This brief collects calculated values of maximum shift of a host atom, density of states near the Fermi level and defect formation energy for 14 point defects in crystals that contain nitrogen. All calculations were done with PBEsol in VASP.

```
crystal     crystal structure                                      defect  max. shift of a host atom (Å)  DOS within 0.4 eV of the Fermi level (states/eV per atom)  defect formation energy (eV)
Zr4C3N                  Pm-3m           N-on-C antisite, cell of 32 atoms                          0.011                                                       0.22                         -2.18
Hf3CN2                   C2/m           N-on-C antisite, cell of 24 atoms                          0.017                                                       0.27                         -1.69
Nb2N                    P-31m            O interstitial, cell of 28 atoms                          0.062                                                       0.46                         -1.57
AlGa3As2N2               Cmm2          N-on-As antisite, cell of 32 atoms                          0.395                                                       0.11                         -1.03
HfTiCN                    R3m         Hf-on-Ti antisite, cell of 28 atoms                          0.042                                                       0.28                         -0.14
Mo2AlN               P6_3/mmc                 N vacancy, cell of 31 atoms                          0.120                                                       0.68                          0.57
VMoN2                   P-3m1          Mo-on-V antisite, cell of 36 atoms                          0.048                                                       0.45                          1.53
ZrNb2CN2               I4/mmm                Nb vacancy, cell of 29 atoms                          0.177                                                       0.34                          2.04
ZrTiN2                   Pmmn                Ti vacancy, cell of 31 atoms                          0.092                                                       0.37                          3.77
InN                 rock salt            C interstitial, cell of 33 atoms                          0.648                                                       0.13                          3.98
Ti8CN3                  P-4m2  Ti vacancy (site 1 of 4), cell of 23 atoms                          0.146                                                       0.67                          4.20
ZrHfN2                  P-6m2                Hf vacancy, cell of 35 atoms                          0.113                                                       0.26                          4.43
Nb2CN                    R-3m            C interstitial, cell of 29 atoms                          1.106                                                       0.34                          4.54
ZrNbN2                   Pmma            C interstitial, cell of 33 atoms                          0.662                                                       0.36                          4.70
```

Crystals with a larger maximum shift of a host atom tend to have a higher defect formation energy as well. One exception is the N-on-As antisite in AlGa3As2N2. Its maximum shift of a host atom of 0.395 Å is larger than the 0.092 Å of the Ti vacancy in ZrTiN2, but its defect formation energy, -1.03 eV, is lower than that of the Ti vacancy in ZrTiN2, 3.77 eV. The Nb vacancy in ZrNb2CN2 and the Hf vacancy in ZrHfN2 likewise depart from the pattern. The maximum shift of a host atom is larger for the Nb vacancy in ZrNb2CN2 (0.177 Å) than for the Hf vacancy in ZrHfN2 (0.113 Å), whereas the defect formation energy is lower for the Nb vacancy in ZrNb2CN2 (2.04 eV) than for the Hf vacancy in ZrHfN2 (4.43 eV). The defects here carry no charge, and the energies assume exchange of atoms with the pure elements.